**Crystals of space group P-3m1 compared by elastic constant C33 and Poisson's ratio**

For 12 crystals of space group P-3m1 we give the elastic constant C33 and Poisson's ratio. All values were computed with vdW-DF-C09 using SIESTA.

```
crystal   C33 (GPa)  Poisson's ratio
PtSeS         39.33            0.232
NbSn3S8       39.36            0.268
HfSeS         50.63            0.210
CdH2O2        71.86            0.305
Sc2Zn2S5      83.73            0.256
Ag2PbS2       93.61            0.370
Mg3P2         96.54            0.283
NiH2O2       102.73            0.260
CdAg2S2      111.27            0.440
ZnNiBi2      121.96            0.314
NiAuBi2      138.33            0.368
NiRuBi2      182.63            0.333
```

Of all the entries, CdAg2S2 has the highest Poisson's ratio, at 0.440. The lowest is that of HfSeS, at 0.210. There is a general tendency for the elastic constant C33 to increase with the Poisson's ratio. The tendency does not hold for CdH2O2 and NiH2O2. Although CdH2O2 has the higher Poisson's ratio of the two (0.305, 0.260), its elastic constant C33 of 71.86 GPa is lower than the 102.73 GPa of NiH2O2. The tendency also fails for Ag2PbS2 and ZnNiBi2. Although Ag2PbS2 has the higher Poisson's ratio of the two (0.370, against 0.314 for ZnNiBi2), its elastic constant C33 is lower: 93.61 GPa as opposed to 121.96 GPa.